**Calculated maximum zone-centre phonon frequency without LO shift, lattice parameter a, density and band gap of crystals of space group I-4m2**

For 19 crystals of space group I-4m2, the table gives the maximum zone-centre phonon frequency without LO shift, lattice parameter a, density and band gap. These are calculated values, obtained with LDA in GPAW 26.7.0.

```
crystal    max. phonon at Γ, no LO shift (cm⁻¹)   a (Å)  density (g/cm³)  band gap (eV)
MgHg2Te3                                    262  4.5561              6.8          0.191
GaIn2Sb3                                    208  4.4494              5.9          0.000
ZnHg2Te3                                    177  4.4386              7.6          0.000
Ga2InSb3                                    213  4.3801              5.8          0.000
In3SbP2                                     308  4.2650              5.4          0.000
In3As2P                                     305  4.2130              5.5          0.000
GaIn2As3                                    250  4.1589              5.7          0.000
BeCd2Te2S                                   468  4.1368              5.6          0.940
MgZn2Se3                                    330  3.9919              4.8          1.613
BeCd2Se3                                    482  3.9655              5.6          1.015
YTaO4                                       723  3.9492              6.5          2.578
Al2GaAs2P                                   420  3.9400              3.9          1.268
Ga3As2P                                     363  3.9393              5.0          0.853
HfTiO4                                      703  3.8541              6.5          2.268
Sc2SeS2                                     387  3.7717              3.4          0.271
In2BAsP2                                    571  3.7576              5.2          0.000
Sc2SeO2                                     601  3.7073              4.3          0.677
Al2BAs2P                                    599  3.6886              3.7          0.619
TiSi2C3                                     835  3.1265              3.5          0.787
```

In this table, TiSi2C3 has the highest maximum zone-centre phonon frequency without LO shift, at 835 cm⁻¹, and ZnHg2Te3 the lowest, at 177 cm⁻¹. As a rule, the maximum zone-centre phonon frequency without LO shift is lower where the lattice parameter a is larger, with some exceptions. Compare YTaO4 and Sc2SeS2. The lattice parameter a is larger for YTaO4 (3.9492 Å against 3.7717 Å), but the maximum zone-centre phonon frequency without LO shift of YTaO4 is higher (723 cm⁻¹ against 387 cm⁻¹), contrary to the trend. A similar lattice parameter a does not mean a similar maximum zone-centre phonon frequency without LO shift. For MgZn2Se3 and YTaO4 the lattice parameter a is 3.9919 Å and 3.9492 Å, but the maximum zone-centre phonon frequency without LO shift is 330 cm⁻¹ and 723 cm⁻¹. The 3 crystals that contain oxygen have a mean maximum zone-centre phonon frequency without LO shift of 676 cm⁻¹, and the others one of 386 cm⁻¹.